The table below lists the mean nearest-neighbour distance, electron affinity and ionisation energy of 13 films that contain cadmium, as calculated with PBEsol in VASP 6.6.1.

| crystal | crystal structure | film | mean nearest-neighbour distance (Å) | electron affinity (eV) | ionisation energy (eV) |
|---|---|---|---|---|---|
| MgZn2CdS4(11-20) | R3m | 9.8 Å | 2.3287 | 3.8 | 6.03 |
| MgCd2Te2Se(11-20) | P3m1 | 8.9 Å | 2.6635 | 3.8 | 5.55 |
| Zn4CdS5(11-20) | R3m | 7.7 Å | 2.2887 | 3.8 | 6.04 |
| Mg3ZnCd2Te6(010) | Cm | 20.4 Å | 2.7135 | 3.9 | 5.51 |
| Cd5Te4Se(11-20) | R3m | 9.1 Å | 2.7187 | 4.0 | 5.36 |
| Mg2Cd2HgS5(11-20) | R3m | 8.2 Å | 2.4332 | 4.2 | 6.01 |
| ZnCd3Se2S2(11-20) | R3m | 10.3 Å | 2.4609 | 4.3 | 5.80 |
| Cd3Se2S(010) | Cmc2_1 | 7.4 Å | 2.5167 | 4.4 | 5.78 |
| MgCd2HgSe4(010) | Cm | 10.7 Å | 2.5782 | 4.5 | 5.72 |
| Cd2AsCl(11-20) | P3m1 | 8.9 Å | 2.5536 | 4.5 | 5.19 |
| Cd2HgS3(11-20) | P3m1 | 8.3 Å | 2.4730 | 4.5 | 5.83 |
| MgCd3S4(010) | P2_1/m | 7.6 Å | 2.5145 | 4.7 | 5.19 |
| Cd2SeS(10-10) | P6_3mc | 11.0 Å | 2.5069 | 4.7 | 5.61 |

On the whole, ionisation energy and mean nearest-neighbour distance move in opposite directions across the table, although individual crystals depart from this. MgCd2Te2Se(11-20) and MgCd3S4(010) form an exception: the higher ionisation energy belongs to MgCd2Te2Se(11-20) (5.55 eV, compared with 5.19 eV), whereas its mean nearest-neighbour distance (2.6635 Å) is larger than that of MgCd3S4(010) (2.5145 Å). The 8 crystals that contain sulfur have a mean ionisation energy of 5.79 eV, compared with 5.47 eV for the others.